The table below lists lattice parameter a and effective electron mass for 15 crystals of space group P-42m that contain sulfur. All values were calculated with PBE in VASP.

| crystal | a (Å) | electron mass (mₑ) |
|---|---|---|
| InTl2SbS4 | 7.838 | 0.41 |
| CaCdSn6S8 | 6.426 | 0.54 |
| Zr2HfGeS8 | 6.230 | 0.37 |
| MgCd3Se2S2 | 6.011 | 0.13 |
| ZnCdHg2S4 | 5.840 | 0.05 |
| Li3PSe2S2 | 5.768 | 1.28 |
| Sc2HgS4 | 5.762 | 0.28 |
| MgZn2CdSe2S2 | 5.747 | 0.14 |
| Zn2CdHgS4 | 5.662 | 0.11 |
| In2HgS4 | 5.653 | 0.16 |
| CaZn6CdS8 | 5.612 | 0.18 |
| MgZn2CdS4 | 5.602 | 0.18 |
| MgZn6CdS8 | 5.538 | 0.18 |
| Ga2HgS4 | 5.281 | 0.16 |
| CaBe6CdS8 | 5.205 | 0.58 |

There is no clear link between effective electron mass and lattice parameter a among these crystals. 6 crystals in the table contain zinc. Their mean effective electron mass is 0.14 mₑ, against 0.43 mₑ for the others. Whether every crystal here can be made is a separate question. These calculations do not answer it, and some of the crystals exist only on paper.